## Calculated longitudinal speed of sound, elastic constant C11, elastic constant C12 and Debye temperature of crystals of two elements

Calculated values of longitudinal speed of sound, elastic constant C11, elastic constant C12 and Debye temperature are given below for 15 crystals of two elements. All were obtained with PW91 using GPAW.

```
crystal             longitudinal speed of sound (km/s)  C11 (GPa)  C12 (GPa)  elastic Debye temperature (K)
PtMo3 (Cu3Au type)                               5.668      345.9     216.90                         398.27
NiMo3 (Cu3Au type)                               5.893      286.8     216.29                         386.63
ZnO (zinc blende)                                5.822      159.8     118.65                         397.55
Al3Rh (Cu3Au type)                               6.021      199.3     101.36                         385.72
HgO (zinc blende)                                3.048       86.3      80.18                          99.32
YPb3 (Cu3Au type)                                2.487       54.6      48.07                         105.16
InP (zinc blende)                                4.734       88.7      47.10                         293.19
GaAs (zinc blende)                               4.804      100.4      43.89                         323.01
ScAl3 (Cu3Au type)                               7.576      172.6      41.42                         593.43
LuAl3 (Cu3Au type)                               5.274      159.0      38.66                         405.04
CdSe (wurtzite)                                  3.493       66.9      38.46                         180.16
NaF (rock salt)                                  5.720       98.1      22.93                         475.51
YSe (rock salt)                                  4.600      195.8      21.88                         274.03
SnS (rock salt)                                  4.412      134.6      16.44                         284.91
NaH (rock salt)                                  5.880       43.7      12.94                         501.85
```

Among the crystals listed, ScAl3 has the highest longitudinal speed of sound, at 7.576 km/s, and YPb3 the lowest, at 2.487 km/s. The Debye temperature is mostly higher where the longitudinal speed of sound is higher. An exception is formed by Al3Rh and LuAl3: the longitudinal speed of sound of Al3Rh (6.021 km/s) is higher than that of LuAl3 (5.274 km/s), yet its Debye temperature (385.72 K) is lower than that of LuAl3 (405.04 K).